Volume per atom and density of crystals that contain titanium

Listed are 15 crystals that contain titanium with their volume per atom and density, as calculated with rigid-ion Morse in LAMMPS 22 Jul 2025. Mean atomic masses are taken from the formulas, not from the calculations.

```
crystal     structure  mean atomic mass (u)  volume per atom (Å³)  density (g/cm³)
Li8TiGeO8        Amm2                 16.89                 9.970              2.8
TiSi3O8          Cmmm                 21.68                 8.857              4.1
TiSiO4         P2_1/c                 23.32                 9.380              4.1
Mg3Ti2O7       Cmc2_1                 23.39                10.271              3.8
Ti3SiO8          C222                 24.97                10.806              3.8
TiSiGe2O8        Pmmn                 29.10                 9.394              5.1
Ti2GeO6          C222                 29.37                18.474              2.6
SrSc2TiO6        Imm2                 32.14                12.527              4.3
TiGe3O8          Immm                 32.81                 9.663              5.6
BaTiAl2O6         R32                 33.52                11.195              5.0
ZrTiO4          P-4m2                 33.85                11.283              5.0
TiSiSn2O8        Immm                 36.78                10.640              5.7
TiSnO4        P-42_1m                 38.43                11.200              5.7
Ba2SrTi3O9      P-3m1                 43.32                12.579              5.7
BaTiO3       P6_3/mmc                 46.64                13.311              5.8
```

- The mean atomic mass and the volume per atom largely follow each other: a higher mean atomic mass usually comes with a larger volume per atom.
- One exception is TiSiSn2O8 compared with Ti2GeO6: its mean atomic mass is higher (36.78 u against 29.37 u), but its volume per atom is smaller (10.640 Å³ against 18.474 Å³).
- TiSiGe2O8 and Ti2GeO6 have nearly the same mean atomic mass (29.10 u and 29.37 u) but clearly different volume per atom (9.394 Å³ and 18.474 Å³).

Whether every crystal listed here can be made is not settled by these calculations. Some are known only on paper.